## Calculated mean nearest-neighbour distance, formation energy and density of crystals that contain germanium

For 20 crystals that contain germanium, the mean nearest-neighbour distance, formation energy and density were calculated with HSE06, using the unnamed code. The table collects the results. The column of mean atomic masses is derived from the formulas rather than computed.

| crystal | mean nearest-neighbour distance (Å) | formation energy (eV/atom) | density (g/cm³) | mean atomic mass (u) |
|---|---|---|---|---|
| Pt3Ge (I4/mcm) | 2.56 | -0.46 | 18.1 | 164.47 |
| TaNiGe (P6_3mc) | 2.47 | -0.44 | 12.1 | 104.09 |
| FeCoRuGe (F-43m) | 2.54 | -0.41 | 9.5 | 72.12 |
| Ru2SiGe (P2_1) | 2.40 | -0.65 | 9.3 | 75.71 |
| GaNi4Ge3 (Im-3m) | 2.52 | -0.18 | 8.8 | 65.30 |
| Cu3Ge (Cu3Au type) | 2.62 | 0.00 | 8.6 | 65.82 |
| CoGe2 (I4/mcm) | 2.47 | 0.10 | 8.4 | 68.06 |
| TiNi4Ge3 (Im-3m) | 2.53 | -0.27 | 8.3 | 62.57 |
| ZrCoGe2 (P4/nmm) | 2.54 | -0.46 | 7.7 | 73.85 |
| Ti2NbGe6 (C222) | 2.65 | -0.43 | 7.3 | 69.38 |
| CoGe2 (rutile) | 2.27 | 0.11 | 7.0 | 68.06 |
| GeSnO4 (I4_1md) | 1.90 | -1.64 | 6.6 | 42.56 |
| Lu4GeSnTe2 (I-4) | 2.82 | -0.64 | 6.2 | 143.30 |
| SiGe2SnO8 (Immm) | 1.84 | -1.88 | 6.1 | 35.00 |
| LaAlGe (P-6m2) | 2.76 | -0.82 | 5.6 | 79.51 |
| CdGeP2 (I-42d) | 2.39 | -0.17 | 4.6 | 61.75 |
| CuGePS (R3m) | 2.23 | -0.30 | 4.4 | 49.80 |
| Cu2GeS3 (Cm) | 2.23 | -0.32 | 4.4 | 49.32 |
| TiGe3N4O2 (P1) | 1.79 | -0.91 | 4.0 | 35.38 |
| Mg2GeSnS6 (R3) | 2.44 | -0.76 | 3.6 | 43.23 |

The largest mean nearest-neighbour distance belongs to Lu4GeSnTe2 (2.82 Å), the smallest mean nearest-neighbour distance to TiGe3N4O2 (1.79 Å). As a rule, though not without exceptions, a higher mean atomic mass goes with a larger mean nearest-neighbour distance in this table.

The tendency does not hold for TaNiGe and Cu3Ge. The mean atomic mass of TaNiGe is higher (104.09 u against 65.82 u), but its mean nearest-neighbour distance is smaller (2.47 Å against 2.62 Å). Nearly the same mean atomic mass does not mean the same mean nearest-neighbour distance, as GeSnO4 (42.56 u, 1.90 Å) and Mg2GeSnS6 (43.23 u, 2.44 Å) show. Not all of these crystals are necessarily accessible. Calculations like these cannot decide that, and some structures exist only on paper.